Below are maximum atomic spin moment and defect formation energy of 8 point defects in crystals that contain aluminium. All values were calculated in VASP with PBEsol.

```
crystal     crystal structure                                                                               defect  max. spin moment of an atom (μB)  defect formation energy (eV)
Al5In3N8                 P3m1                                            N vacancy (site 2 of 8), cell of 47 atoms                               0.1                           0.9
AlGaIn2N4                 I-4  In vacancy (site 1 of 2), +1.5% biaxial strain in the (001) plane, cell of 31 atoms                               0.2                           5.7
AlHO2                  Pmn2_1                                                          H vacancy, cell of 31 atoms                               0.4                           2.9
Al2Ga3InN6                 Cm                                           Al vacancy (site 1 of 2), cell of 35 atoms                               0.4                           9.1
AlN               zinc blende                                                     N interstitial, cell of 55 atoms                               0.4                           7.9
MnAlFe2               Heusler                                                  Fe-on-Mn antisite, cell of 32 atoms                               2.3                           0.4
AlFeCo2               Heusler                                                  Fe-on-Al antisite, cell of 32 atoms                               2.7                           1.4
Cr3AlCl4O4                  –                                    O vacancy (next to 4 Cr), sheet, cell of 23 atoms                               2.8                           4.8
```

The O vacancy in Cr3AlCl4O4 has the largest maximum atomic spin moment (2.8 μB), the N vacancy in Al5In3N8 the smallest maximum atomic spin moment (0.1 μB). The maximum atomic spin moment does not follow the defect formation energy in any clear way here. Averaged over the 4 crystals that contain nitrogen, the maximum atomic spin moment is 0.3 μB. Over the others it is 2.0 μB. Each defect is neutral, and its energy assumes exchange of atoms with the pure elements.